## Table of change in volume per atom, density of states near the Fermi level and distance to the site's neighbours for point defects in crystals that contain hafnium

For 7 point defects in crystals that contain hafnium, the change in volume per atom, density of states near the Fermi level and distance to the site's neighbours were calculated in VASP 6.6.1 with PBEsol, and the table collects the results.

```
crystal    crystal structure                                           defect  change in volume (%)  DOS within 0.4 eV of the Fermi level (states/eV per atom)  mean distance to neighbours (Å)
ZrHfN2                 P-3m1                        V-doped, cell of 32 atoms                 -1.43                                                       0.30                           2.2051
Zr2Hf3C5                R-3m                                          6.67% N                 -0.45                                                       0.15                           2.3215
Zr3Hf2Pb               P-6m2                                         16.7% Ti                 -2.01                                                       0.94                           3.0868
Hf3InN4                Pm-3m                       Mn-doped, cell of 32 atoms                 -1.90                                                       0.24                           2.2442
Hf4TaC5                 I4/m                                           20% Cl                  8.41                                                       0.39                           2.4865
ZrHf2NbN4               Cmmm                       Cl-doped, cell of 32 atoms                  3.04                                                       0.34                           2.4815
Hf4Al3                P6/mmm  6.25% Y, +3% biaxial strain in the (0001) plane                  0.40                                                       0.53                           2.6953
```

As a tendency, crystals with a higher density of states near the Fermi level also showed a larger distance to the site's neighbours. V-doped ZrHfN2 and Zr2Hf3C5 with 6.67% N went against this. V-doped ZrHfN2 had the higher density of states near the Fermi level, 0.30 states/eV per atom against 0.15 states/eV per atom, but its distance to the site's neighbours, 2.2051 Å, was smaller than the 2.3215 Å of Zr2Hf3C5 with 6.67% N. Zr3Hf2Pb with 16.7% Ti had the largest distance to the site's neighbours, 3.0868 Å, and V-doped ZrHfN2 the smallest, 2.2051 Å.